The table below lists the lattice parameter a, band gap and density of 7 crystals with the fluorite structure, calculated with BLYP in SIESTA.

\begin{tabular}{lrrr}
\hline
crystal & a (Å) & band gap (eV) & density (g/cm³) \\
\hline
MgF2 & 5.05 & 6.06 & 3.222 \\
HfO2 & 5.14 & 3.73 & 10.296 \\
ZnF2 & 5.14 & 3.32 & 5.056 \\
CdF2 & 5.55 & 2.79 & 5.841 \\
CaF2 & 5.57 & 7.01 & 3.005 \\
SrF2 & 5.92 & 6.64 & 4.023 \\
PbF2 & 6.09 & 4.38 & 7.212 \\
\hline
\end{tabular}

CaF2 has the largest band gap in the table, 7.01 eV, and CdF2 the smallest, 2.79 eV. There is a general tendency for the density to fall as the band gap rises, though not in every case. HfO2 and CdF2 go against this. The band gap of HfO2 is larger (3.73 eV against 2.79 eV), but its density is higher than that of CdF2 (10.296 g/cm³ against 5.841 g/cm³). No uniform trend of the band gap accompanies the steps down the group in MgF2 6.06 eV, CaF2 7.01 eV, SrF2 6.64 eV.